# Computed density of states near the Fermi level and work function of films that contain nickel

We computed density of states near the Fermi level and work function with LDA in SIESTA for 8 films that contain nickel, and the table gives the results. Before these calculations, the crystal structures were relaxed with a different method, PBE.

| crystal | crystal structure | film | DOS within 0.2 eV of the Fermi level (states/eV per atom) | work function (eV) |
|---|---|---|---|---|
| NiCuIrRu(110) | Pmm2 | 6.5 Å | 1.2 | 5.368 |
| Ni3Pt(111) | Cu3Au type | 6.3 Å | 2.0 | 5.316 |
| CoNiPt2Si2(11-20) | R3m | 5.8 Å | 0.8 | 5.059 |
| FeNi(10-10) | R-3m | 5.1 Å | 1.1 | 4.593 |
| Al3NiAg2(110) | P4/mmm | 6.3 Å | 0.4 | 4.553 |
| NiSb2(100) | Pnnm | 10.4 Å | 0.4 | 4.546 |
| Fe2Ni3(001) | Immm | 12.6 Å | 1.0 | 4.494 |
| NiBi2(001) | C2/m | 21.8 Å | 0.5 | 4.194 |

On the whole, the work function follows the density of states near the Fermi level: a crystal with a higher density of states near the Fermi level usually has a larger work function. The tendency does not hold for Fe2Ni3(001) and Al3NiAg2(110). The density of states near the Fermi level is 1.0 states/eV per atom for Fe2Ni3(001) and 0.4 states/eV per atom for Al3NiAg2(110), while the work function is 4.494 eV and 4.553 eV respectively, so the work function of Fe2Ni3(001) is smaller.